Calculated lattice parameter a and minimum direct gap for crystals of space group R3c that contain oxygen

We calculated lattice parameter a and minimum direct gap for 7 crystals of space group R3c that contain oxygen with PBE, using SIESTA, and put the results in the table below.

\begin{tabular}{lrr}
\hline
crystal & a (Å) & minimum direct gap (eV) \\
\hline
NaNbO3 & 5.553 & 2.72 \\
HfZnO3 & 5.345 & 3.54 \\
LuAlO3 & 5.276 & 5.19 \\
TiZnO3 & 5.152 & 3.01 \\
ZnGeO3 & 5.129 & 1.14 \\
ScAlO3 & 5.118 & 4.77 \\
ZnSiO3 & 4.919 & 3.54 \\
\hline
\end{tabular}

Of all the crystals listed, NaNbO3 comes out with the largest lattice parameter a, 5.553 Å, while ZnSiO3 has the smallest, 4.919 Å. As far as this table goes, minimum direct gap and lattice parameter a look unrelated. Averaged over the 4 crystals that contain zinc, lattice parameter a comes to 5.136 Å. For all the others it's 5.316 Å.